### A table of defect formation energy and gap between filled and empty levels for point defects in crystals that contain nitrogen

Using r2SCAN in the unnamed plane-wave code, we calculated the defect formation energy and gap between filled and empty levels of 7 point defects in crystals that contain nitrogen, and the results are listed below.

```
crystal     crystal structure                                               defect  defect formation energy (eV)  gap between filled and empty levels (eV)
SiGeSnN4                   Pm    Sn-on-Ge antisite (site 1 of 2), cell of 28 atoms                         1.522                                     1.832
ZnN6                       C2            N vacancy (site 8 of 8), cell of 41 atoms                         0.601                                     1.278
Sc3AlN4                I4/mmm  N vacancy (next to 1 Al and 5 Sc), cell of 31 atoms                         4.197                                     0.000
Y2Sc2InN5                C2/m                   Y-on-Sc antisite, cell of 30 atoms                         0.478                                     1.109
Sc3Al2GaN6                 R3            N vacancy (site 2 of 4), cell of 23 atoms                         4.613                                     0.476
YAlGa4N6                   Cm                    Al interstitial, cell of 37 atoms                         6.908                                     0.000
SrN6                     Fddd            N vacancy (3-fold site), cell of 55 atoms                         0.683                                     0.520
```

At the top end of the defect formation energy range sits the Al interstitial in YAlGa4N6 with 6.908 eV, and at the bottom end sits the Y-on-Sc antisite in Y2Sc2InN5 with 0.478 eV. A larger gap between filled and empty levels mostly comes with a lower defect formation energy in this table, though not in every case. Exceptions exist. For the Sn-on-Ge antisite in SiGeSnN4, the gap between filled and empty levels is 1.832 eV and the defect formation energy 1.522 eV, for the Y-on-Sc antisite in Y2Sc2InN5 they are 1.109 eV and 0.478 eV, so the gap between filled and empty levels of the Sn-on-Ge antisite in SiGeSnN4 is larger while its defect formation energy is higher. On average, the defect formation energy is 5.239 eV for the 3 crystals that contain aluminium, and 0.821 eV for the others. Every defect is neutral. The energies count atoms as exchanged with the pure elements.